### Table of lattice parameter a and density for crystals of space group F-43m that contain fluorine

Here we look at 19 crystals of space group F-43m that contain fluorine. Their lattice parameter a and density were calculated in VASP 6.6.1 with PBE, and the table below shows the results.

```
crystal	a (Å)	density (g/cm³)
Li4FeF7	8.3970	2.43
Li4MnF7	8.3800	2.43
Li4CoF7	8.3653	2.49
KNaTiF6	8.3997	2.51
RbNaTiF6	8.5084	2.92
MgSc2N2F2	9.1054	3.17
CsRbSiF6	8.8656	3.44
CsRbVF6	8.9835	3.51
MgSc4ZnN4F4	9.0631	3.58
SrBIF4	8.0106	3.89
InBSF4	7.2220	4.12
BaBIF4	8.2254	4.19
MgGa2N2F2	8.9028	4.33
InBSeF4	7.4009	4.60
InBTeF4	7.7030	4.78
MgZnGa4N4F4	8.8417	4.81
MgIn2N2F2	9.4685	5.01
CsKTl2F6	9.6590	5.12
PbBIF4	7.9364	5.59
```

The lattice parameter a ranges from 7.2220 Å for InBSF4 up to 9.6590 Å for CsKTl2F6. For this set of crystals, the lattice parameter a neither rises nor falls in any recognisable way with the density. Averaged over the 6 crystals that contain boron, the lattice parameter a comes to 7.7497 Å, compared with 8.8415 Å for the rest of the table.

Volumes calculated with PBE are usually slightly larger than measured, which makes the densities slightly too low.